For 14 crystals that contain zirconium, VASP calculations at the r2SCAN level give the Fermi velocities shown below. All crystal structures had first been relaxed with PBEsol. The mean atomic mass is not a calculated result. It follows from the formula.

```
crystal           mean atomic mass (u)  mean Fermi velocity (×10⁵ m/s)
ZrCu (R-3m)                       77.4                            4.12
ZrNbCN (R3m)                      52.5                            6.95
ZrHfAlFe (F-43m)                  88.1                            1.94
Zr2NiPt (Amm2)                   109.1                            3.87
ZrNi (Cmcm)                       75.0                            3.56
ZrCrN2 (P4/mmm)                   42.8                            6.09
Zr2NO (R-3m)                      53.1                            7.39
Zr2NiAg (P4/mmm)                  87.3                            4.11
ZrMoN2 (P4/mmm)                   53.8                            5.26
ZrCu (Cmcm)                       77.4                            2.48
ZrSe2 (fluorite)                  83.1                            3.33
ZrTaC2 (R-3m)                     74.0                            7.73
ZrAl (Cmcm)                       59.1                            4.49
ZrTaSi2 (Pmmm)                    82.1                            6.20
```

The Fermi velocity is highest for ZrTaC2, at 7.73 ×10⁵ m/s, and lowest for ZrHfAlFe, at 1.94 ×10⁵ m/s. A higher mean atomic mass tends to go with a lower Fermi velocity. ZrTaC2 and ZrCrN2 break the pattern. The mean atomic mass of ZrTaC2 is higher (74.0 u against 42.8 u), but its Fermi velocity is higher (7.73 ×10⁵ m/s against 6.09 ×10⁵ m/s). Averaged over the 4 crystals that contain nitrogen, the Fermi velocity is 6.42 ×10⁵ m/s. Over the remaining crystals it is 4.18 ×10⁵ m/s. Mean atomic mass barely separates ZrNi from ZrTaC2 (75.0 u, 74.0 u). Fermi velocity does: 3.56 ×10⁵ m/s against 7.73 ×10⁵ m/s.